Crystals of four elements compared by density, mean nearest-neighbour distance and minimum direct gap

Calculations with vdW-DF-cx in SIESTA supplied the density, mean nearest-neighbour distance and minimum direct gap for the 10 crystals of four elements listed here.

| crystal | structure | density (g/cm³) | mean nearest-neighbour distance (Å) | minimum direct gap (eV) |
|---|---|---|---|---|
| Ge2BiSbTe5 | R3m | 6.504 | 2.9871 | 0.316 |
| Cs2AgSbCl6 | Fm-3m | 3.873 | 2.8874 | 2.335 |
| KNaAl2Te4 | I422 | 4.277 | 2.8762 | 1.528 |
| Rb4ZnHgCl8 | Pm | 3.390 | 2.6537 | 3.118 |
| Be3CdTe2S2 | R3m | 4.525 | 2.3112 | 1.618 |
| Ba3ZrSn2O9 | Cmmm | 6.712 | 2.2546 | 2.004 |
| Ba2CuO2F | R-3m | 5.007 | 2.2413 | 2.389 |
| Sr2TaBiO6 | R-3 | 7.388 | 2.1292 | 2.416 |
| Li2TiWO6 | R3 | 5.595 | 1.8877 | 2.877 |
| AlGaB2N4 | Amm2 | 4.335 | 1.7019 | 3.214 |

Crystals with a larger minimum direct gap tend, on the whole, to have a smaller mean nearest-neighbour distance. One departure from the rule concerns Rb4ZnHgCl8 and Ba2CuO2F. Although Rb4ZnHgCl8 has the larger minimum direct gap (3.118 eV, compared with 2.389 eV), its mean nearest-neighbour distance of 2.6537 Å is larger than the 2.2413 Å of Ba2CuO2F. Of all the entries, AlGaB2N4 shows the largest minimum direct gap and Ge2BiSbTe5 the smallest: 3.214 eV against 0.316 eV. A mean minimum direct gap of 1.154 eV is found for the 3 entries that contain tellurium, compared with 2.622 eV for the rest.